## Crystals of three elements: calculated Young's modulus, density and bulk modulus

Using the unnamed code with PBEsol, we calculated the Young's modulus, density and bulk modulus of 8 crystals of three elements, and the results are collected in the table.

```
crystal,structure,Young's modulus (GPa),density (g/cm³),bulk modulus (GPa)
Ca2Cl3F,Pmn2_1,46,2.748,31
NaLiS2,P6_3/mmc,19,2.086,32
SrCaS2,P4/mmm,92,3.238,57
Ti8Si5Ge3,P2/m,158,5.227,136
ThCo2H2,P6/mmm,109,10.825,161
VRuGe2,Heusler,92,8.858,183
VMoSi4,Cmmm,384,5.551,202
Mo3AsP2,P-62c,328,8.000,225
```

In general, a higher bulk modulus goes with a higher Young's modulus in this table. VRuGe2 and Ti8Si5Ge3 run against this tendency: VRuGe2 has the higher bulk modulus of the two (183 GPa against 136 GPa), yet its Young's modulus is lower (92 GPa against 158 GPa). Values of bulk modulus range from 31 GPa for Ca2Cl3F up to 225 GPa for Mo3AsP2.